Computed values for point defects in crystals that contain nitrogen: distance to the site's neighbours and change in volume per atom

The following table gathers 9 point defects in crystals that contain nitrogen. For each of them, the distance to the site's neighbours and change in volume per atom were obtained by calculation with PET-OMat-S in UPET.

| crystal | crystal structure | defect | mean distance to neighbours (Å) | change in volume (%) |
|---|---|---|---|---|
| Si3N4 | P6_3/m | 16.7% Pb | 2.09 | 9.46 |
| AcN | wurtzite | 16.7% Si | 3.03 | 7.94 |
| YSc2InN4 | R-3m | 25% C | 2.36 | 2.61 |
| Mg3BN3 | P6_3/mmc | 25% Ge | 1.80 | 2.57 |
| GaAlN2 | Pm | 12.5% C | 1.98 | 1.46 |
| Al3InN4 | P3m1 | 12.5% C | 2.12 | 0.99 |
| AlGa4InN6 | Cm | C-doped, cell of 36 atoms | 1.98 | 0.82 |
| Hf2CN | Pm | 8.33% V | 2.28 | -1.74 |
| ScInN2 | P2/m | 25% Si | 2.19 | -2.49 |

Between the distance to the site's neighbours and the change in volume per atom no clear relation can be seen in this table. Averaged over the 4 crystals that contain indium, the change in volume per atom comes to 0.48 %, compared with 3.94 % for the rest. Compare Si3N4 with 16.7% Pb and Al3InN4 with 12.5% C, whose distance to the site's neighbours values, 2.09 Å and 2.12 Å, nearly coincide. The change in volume per atom is 9.46 % for Si3N4 with 16.7% Pb and 0.99 % for Al3InN4 with 12.5% C, a clear difference.